Overview of sheets that contain tin with calculated net spin moment per atom and band gap

The table lists the net spin moment per atom and band gap of 10 sheets that contain tin, calculated with LDA in VASP.

| crystal | net moment per atom (μB) | band gap (eV) |
|---|---|---|
| VPtSn2S8 | 0.1 | 0.000 |
| MnSnP2SeS5 | 0.5 | 0.561 |
| Cr2GeSnTe6 | 0.6 | 0.000 |
| MnSnP2Se4S2 | 0.5 | 0.454 |
| MnSnP2S6 | 0.5 | 0.650 |
| MnSnP2Se6 | 0.5 | 0.429 |
| TaVSnS6 | 0.1 | 0.000 |
| CrSnTe3 | 0.6 | 0.000 |
| MnSnP2Se5S | 0.5 | 0.423 |
| NiSnCl2O2 | 0.3 | 0.000 |

Sorting by band gap leaves the net spin moment per atom without a recognizable pattern. The 5 crystals that contain phosphorus have a mean band gap of 0.503 eV, the others a mean of 0.000 eV.